7 crystals of space group I4_1md were calculated with HSE06@PBE in GPAW. The table gives their band gaps. All geometries come from a prior relaxation with PBEsol. Mean atomic mass comes from the formula, not from the calculations.

| crystal | band gap (eV) | mean atomic mass (u) |
|---|---|---|
| PtH4 | 3.0 | 40 |
| GeSnO4 | 2.9 | 43 |
| HfSiO4 | 5.3 | 45 |
| HfGeO4 | 3.7 | 53 |
| NbN | 0.9 | 53 |
| HfSnO4 | 4.1 | 60 |
| Ba2S3 | 2.5 | 74 |

Of all entries, HfSiO4 reaches the largest band gap (5.3 eV), while NbN has the smallest (0.9 eV). Knowing the mean atomic mass of an entry says little about its band gap in this table.